# Defect formation energy and maximum shift of a host atom for a set of fluorine interstitials

We calculated the defect formation energy and maximum shift of a host atom of 6 fluorine interstitials with PET-MAD-S 1.6, using UPET. The results are given in the table.

```
crystal  crystal structure                            defect  defect formation energy (eV)  max. shift of a host atom (Å)
AlInSbN                R3m  F interstitial, cell of 29 atoms                          -3.2                            0.2
CuI            zinc blende  F interstitial, cell of 33 atoms                          -2.2                            0.4
TaSiC2              P6_3mc  F interstitial, cell of 33 atoms                          -1.8                            0.2
Sc2InN3              P-3m1  F interstitial, cell of 25 atoms                           0.9                            0.3
SiC                 P6_3mc  F interstitial, cell of 33 atoms                           1.2                            0.1
WSi2                P6_222  F interstitial, cell of 28 atoms                           2.7                            0.5
```

We find no clear link between the maximum shift of a host atom and the defect formation energy here. The mean defect formation energy is 0.7 eV over the 3 crystals that contain silicon and -1.5 eV over the remaining ones. All defects are neutral, and their energies refer to exchange of atoms with the pure elements.